### Crystals that contain antimony: volume per atom and density

The table lists the volume per atom and density of 19 crystals that contain antimony, calculated with PET-OMAD-S in UPET. Unlike the other columns, the mean atomic mass follows directly from each formula.

| crystal | volume per atom (Å³) | mean atomic mass (u) | density (g/cm³) |
|---|---|---|---|
| Al2In3Sb4As (Imm2) | 30.918 | 96 | 5.16 |
| AlBSbAs (R3m) | 20.471 | 59 | 4.75 |
| In2BiSb (P2_1/m) | 28.349 | 140 | 8.21 |
| ScCdSbS4 (I-4) | 26.426 | 58 | 3.66 |
| Li3SbTe4 (I-42m) | 31.211 | 82 | 4.34 |
| Al3SbAs3P (Pm) | 22.928 | 57 | 4.15 |
| Ca2SnPb3Sb2 (P-4m2) | 27.606 | 133 | 8.00 |
| BSbN2 (R3m) | 10.557 | 40 | 6.31 |
| CdSb (rock salt) | 25.945 | 117 | 7.49 |
| SrAl2CdSb (P3m1) | 26.997 | 75 | 4.62 |
| AlIn4SbP4 (I-4) | 25.737 | 73 | 4.72 |
| AlGaSbAs (I2_12_12_1) | 25.648 | 73 | 4.75 |
| AlSb (Immm) | 22.369 | 74 | 5.52 |
| AlInSbP (P3m1) | 26.763 | 74 | 4.57 |
| Cd3Pd3Sb2 (Pm) | 19.163 | 113 | 9.75 |
| Ga3B2Sb5 (R3m) | 23.873 | 84 | 5.84 |
| IrSbS (Pmn2_1) | 18.977 | 115 | 10.09 |
| Ga7SbAs6 (R3m) | 23.499 | 76 | 5.35 |
| SrLiSb (Pnma) | 26.481 | 72 | 4.52 |

Crystals with a higher mean atomic mass mostly have a higher density as well. The tendency does not hold for Li3SbTe4 and BSbN2. Although the mean atomic mass of Li3SbTe4, 82 u, is higher than that of BSbN2, 40 u, its density of 4.34 g/cm³ is lower than the 6.31 g/cm³ of BSbN2. Although its atoms are heavier, Li3SbTe4 is less dense than BSbN2. The reason is the volume per atom: 31.211 Å³ for Li3SbTe4 against 10.557 Å³ for BSbN2. Density is mean atomic mass over volume per atom, and here the volume outweighs the mass. CdSb and IrSbS have nearly the same mean atomic mass, 117 u and 115 u, but clearly different densities, 7.49 g/cm³ and 10.09 g/cm³. Averaged over the 8 crystals that contain aluminium, the density is 4.78 g/cm³. For the rest it is 6.69 g/cm³. IrSbS has the highest density, 10.09 g/cm³, while ScCdSbS4 has the lowest, 3.66 g/cm³.